## Table of density and volume per atom for crystals that contain carbon

For 13 crystals that contain carbon the calculated density and volume per atom are given below. The calculations used PET-OMAD-S and were run in UPET 0.3.1. The mean atomic mass is not a calculated result. It follows directly from the formula.

| crystal | density (g/cm³) | volume per atom (Å³) | mean atomic mass (u) |
|---|---|---|---|
| SrLi4TeC (R3m) | 3.49 | 17.36 | 36.43 |
| VSiC2 (R3m) | 3.95 | 10.84 | 25.76 |
| Si3GeC4 (P-43m) | 3.97 | 10.71 | 25.62 |
| Ge2C (Fd-3m) | 6.07 | 14.34 | 52.42 |
| AlNi3C (Pm-3m) | 6.89 | 10.37 | 43.01 |
| Nb2C (Pnma) | 7.95 | 13.78 | 65.94 |
| TaNb3C4 (P-6m2) | 8.15 | 12.93 | 63.46 |
| ZrMo3C2N2 (P-3m1) | 8.39 | 10.67 | 53.89 |
| WGeC2 (P3m1) | 9.38 | 12.42 | 70.12 |
| Zr2Hf3C2N3 (R3m) | 10.94 | 11.90 | 78.40 |
| Hf3SiCN3 (P4mm) | 11.36 | 11.28 | 77.20 |
| HfTaVC3 (P3m1) | 11.67 | 10.59 | 74.40 |
| HfWSiC (R3m) | 11.95 | 13.98 | 100.61 |

On the whole, the mean atomic mass rises with the density: where the density is higher, the mean atomic mass is mostly higher too. For Si3GeC4 and SrLi4TeC the order is different: Si3GeC4 has the higher density (3.97 g/cm³ versus 3.49 g/cm³), while its mean atomic mass (25.62 u) is lower than that of SrLi4TeC (36.43 u). One might expect SrLi4TeC to be denser than Si3GeC4, given its heavier atoms. It is less dense because its atoms take up more room: 17.36 Å³ per atom versus 10.71 Å³. With density being mean atomic mass over volume per atom, that is the full explanation. For the 4 entries that contain hafnium, the mean density is 11.48 g/cm³. The remaining entries give 6.47 g/cm³. The highest density in the table belongs to HfWSiC (11.95 g/cm³), the lowest to SrLi4TeC (3.49 g/cm³).

The calculations do not establish that each of these crystals can be made. Some of them are, for now, only on paper.